Crystals of space group P-6m2 that contain nitrogen: computed elastic constant C44, elastic constant C13 and Debye temperature

For 6 crystals of space group P-6m2 that contain nitrogen we compute the elastic constant C44, elastic constant C13 and Debye temperature with MACE-MPA-0 in MACE 0.3.16. The table gives the values. The column for the mean atomic mass follows from each formula and needs no calculation.

```
crystal  C44 (GPa)  mean atomic mass (u)  C13 (GPa)  elastic Debye temperature (K)
HfWN2           82                  97.6      121.0                          376.9
Nb2WCN2         85                  68.3      212.6                          488.7
HfMoN2         102                  75.6      178.2                          496.2
HfTiCN         105                  63.1      118.9                          565.0
Cr3WN4         120                  49.5      178.0                          607.3
ZrVN2           94                  42.5      126.3                          628.3
```

Sorting by elastic constant C44, we find that the Debye temperature mostly rises along with it. A comparison of HfTiCN and ZrVN2 runs against this tendency. HfTiCN has the higher elastic constant C44 of the two (105 GPa against 94 GPa), while its Debye temperature (565.0 K) is lower than that of ZrVN2 (628.3 K). The elastic constant C44 is highest for Cr3WN4, at 120 GPa, and lowest for HfWN2, at 82 GPa.